Computed work function and mean nearest-neighbour distance of films with (110) faces that contain nitrogen

We run VASP 6.6.1 with PBE on 10 films with (110) faces that contain nitrogen and report their calculated work function and mean nearest-neighbour distance in the table.

```
crystal,crystal structure,film,work function (eV),mean nearest-neighbour distance (Å)
YN(110),rock salt,5.2 Å,2.795,2.374
YInN2(110),P4/mmm,4.8 Å,3.642,2.295
ZrNbCN(110),P4/mmm,4.6 Å,2.821,2.177
Hf3TiCN3(110),P4mm,11.3 Å,2.559,2.170
HfTi2N3(110),–,"9 Å, Hf at the surface",3.743,2.104
HfTi2CN2(110),I4/mmm,6.6 Å,3.016,2.104
TiN(110),rock salt,10.5 Å,3.144,2.060
Ti2CrN3(110),–,"9 Å, Cr at the surface",4.272,1.987
AlFe2N3(110),–,"9 Å, Al at the surface",4.500,1.800
FeN(110),zinc blende,10.5 Å,4.985,1.799
```

Of all entries, YN(110) has the largest mean nearest-neighbour distance, at 2.374 Å, and FeN(110) has the smallest, at 1.799 Å. A larger work function tends to go with a smaller mean nearest-neighbour distance in this set. One exception involves YInN2(110) and Hf3TiCN3(110). The work function of YInN2(110) is larger (3.642 eV against 2.559 eV), but its mean nearest-neighbour distance is larger (2.295 Å against 2.170 Å).